Calculated net spin moment per atom, formation energy, degree of spin polarisation near the Fermi level and basal-plane product of resistivity and mean free path of crystals that contain cobalt

Here is what I got for 12 crystals that contain cobalt. The table lists their net spin moment per atom, formation energy, degree of spin polarisation near the Fermi level and basal-plane product of resistivity and mean free path, all calculated with PBEsol in VASP 6.6.1.

```
crystal            net moment per atom (μB)  formation energy (eV/atom)  degree of spin polarisation (%)  basal-plane product of resistivity and mean free path (×10⁻¹⁶ Ω m²)
CoRu (P4/nmm)                          0.60                       0.154                             12.9                                                                  3.8
Co3Ir (R-3m)                           1.28                       0.099                             28.0                                                                  4.9
Co2RhRu (P3m1)                         0.74                       0.094                              7.2                                                                  5.5
FeCo2 (CdI2 type)                      1.86                       0.054                             48.7                                                                  5.7
FeCo (P4/nmm)                          1.98                       0.055                             25.1                                                                  6.0
AlCoPt2 (R3m)                          0.31                      -0.296                             36.9                                                                  6.5
CoNiCu2 (I-4m2)                        0.52                       0.123                             72.2                                                                  7.1
MnCoPdPt (P4mm)                        1.60                      -0.057                             58.6                                                                  7.4
AlCo (P3m1)                            0.56                      -0.045                             42.5                                                                  8.4
Al2Co2Cu (I4/mmm)                      0.46                      -0.270                             54.2                                                                  9.4
Al3CoNiRh (P3m1)                       0.09                      -0.753                              3.7                                                                  9.6
Al3CoNiIr (P3m1)                       0.03                      -0.717                              4.1                                                                 10.7
```

- In general, the formation energy goes down as the basal-plane product of resistivity and mean free path goes up. Where the basal-plane product of resistivity and mean free path is larger, the formation energy tends to be lower.
- It doesn't hold for every pair. For CoNiCu2 I get a basal-plane product of resistivity and mean free path of 7.1 ×10⁻¹⁶ Ω m² and a formation energy of 0.123 eV/atom, for FeCo2 a basal-plane product of resistivity and mean free path of 5.7 ×10⁻¹⁶ Ω m² and a formation energy of 0.054 eV/atom, so CoNiCu2 has the larger basal-plane product of resistivity and mean free path but its formation energy is higher.
- A further case is AlCo against AlCoPt2. Although AlCo has the larger basal-plane product of resistivity and mean free path (8.4 ×10⁻¹⁶ Ω m² vs. 6.5 ×10⁻¹⁶ Ω m²), the formation energy of AlCo is higher than that of AlCoPt2, -0.045 eV/atom vs. -0.296 eV/atom.
- The mean basal-plane product of resistivity and mean free path is 8.9 ×10⁻¹⁶ Ω m² among the 5 crystals that contain aluminium, against 5.8 ×10⁻¹⁶ Ω m² among those that don't.
- I get the largest basal-plane product of resistivity and mean free path for Al3CoNiIr, 10.7 ×10⁻¹⁶ Ω m², and the smallest basal-plane product of resistivity and mean free path for CoRu, 3.8 ×10⁻¹⁶ Ω m².

Calculations of this kind don't tell you whether all of these crystals can actually be made, and some of them exist only on paper.